# Density of states near the Fermi level and net spin moment per atom for crystals that contain manganese

Calculations with PBE in VASP 6.6.1 supplied the density of states near the Fermi level and net spin moment per atom shown here for 9 crystals that contain manganese. Before the calculations, each structure was relaxed with PBEsol. Mean atomic mass is not a calculated result but follows from the chemical formula.

```
crystal     structure  DOS within 0.2 eV of the Fermi level (states/eV per atom)  net moment per atom (μB)  mean atomic mass (u)
BaMnPb2        I4/mmm                                                       0.74                      0.00                 151.7
KMnRuAs2        I-4m2                                                       0.47                      0.47                  69.0
Mn2SiGe          P2_1                                                       0.66                      0.50                  52.6
MnFe3B4            Pm                                                       0.60                      0.68                  33.2
MnFeGe2          P2_1                                                       0.70                      0.76                  64.0
Mn2FeNi4Pt       Pmm2                                                       1.11                      1.29                  74.4
MnCo7          P4/mmm                                                       1.41                      1.39                  58.4
Mn3Zn2Au        P-3m1                                                       0.77                      1.75                  82.1
MnFe4Co3       P4/mmm                                                       0.89                      2.07                  56.9
```

At 2.07 μB, the net spin moment per atom of MnFe4Co3 is the largest listed. BaMnPb2 sits at the other end with 0.00 μB. Crystals with a larger net spin moment per atom mostly have a higher density of states near the Fermi level as well, though not without exceptions. For MnFe3B4 (net spin moment per atom 0.68 μB, density of states near the Fermi level 0.60 states/eV per atom) and BaMnPb2 (net spin moment per atom 0.00 μB, density of states near the Fermi level 0.74 states/eV per atom), the tendency fails: the larger net spin moment per atom belongs to MnFe3B4, yet its density of states near the Fermi level is lower.